Below, 16 point defects in crystals that contain zinc are listed together with their distance to the site's neighbours, change in volume per atom and substitution energy, which were obtained from PBEsol calculations in the unnamed code.

| crystal | crystal structure | defect | mean distance to neighbours (Å) | change in volume (%) | substitution energy (eV) |
|---|---|---|---|---|---|
| La2Zn2SbAsO2 | P4mm | Cd-doped, cell of 32 atoms | 2.84 | 1.102 | 0.264 |
| ZnCu2GeTe4 | I-4 | In-doped, cell of 32 atoms | 2.79 | 2.253 | 0.468 |
| ZnGeAs2 | I-42d | Pb-doped, cell of 40 atoms | 2.67 | 1.650 | 0.733 |
| ZnTe | zinc blende | Pd-doped, cell of 32 atoms | 2.60 | −0.367 | 1.485 |
| ZnIn2SnAs4 | I-42m | Ge-doped, cell of 32 atoms | 2.57 | 0.005 | 0.966 |
| Cu2ZnSnSe4 | I-4 | Sc-doped, cell of 40 atoms | 2.56 | −0.414 | −2.300 |
| Zn2Sn2SbAs3 | C2 | Au-doped, cell of 32 atoms | 2.54 | 0.434 | 0.683 |
| ZnAg2GeTe4 | I-4 | As-doped, cell of 32 atoms | 2.47 | −1.667 | 0.780 |
| Mg3Zn3SeS5 | P3m1 | Ga-doped, cell of 48 atoms | 2.44 | 0.893 | 1.332 |
| ZnAg2GeSe4 | I-4 | Ga-doped, cell of 40 atoms | 2.41 | −0.232 | −0.424 |
| Mg3Zn2O5 | R-3m | P-doped, cell of 40 atoms | 2.32 | 4.491 | 7.101 |
| Cu2ZnSnS4 | I-4 | Ga-doped, cell of 40 atoms | 2.31 | 2.298 | 0.816 |
| ZnMoO4 | P2/c | Hg-doped, cell of 24 atoms | 2.27 | 4.906 | 2.801 |
| MgZn2O3 | Pmm2 | La-doped, cell of 48 atoms | 2.26 | 3.051 | −0.265 |
| Zn2CdO3 | Imm2 | In-doped, cell of 30 atoms | 2.08 | 2.488 | 0.071 |
| MgZn3O4 | P3m1 | N-doped, cell of 32 atoms | 1.96 | 0.100 | 4.732 |

The highest substitution energy in the table is found for P-doped Mg3Zn2O5 (7.101 eV), the lowest for Sc-doped Cu2ZnSnSe4 (−2.300 eV). The values show no evident connection between the substitution energy and the distance to the site's neighbours. The mean substitution energy is 3.225 eV for the 4 crystals that contain magnesium and 0.529 eV for all others.

The energies listed are those of neutral defects, with the atoms added or removed taken from or given to the pure elements.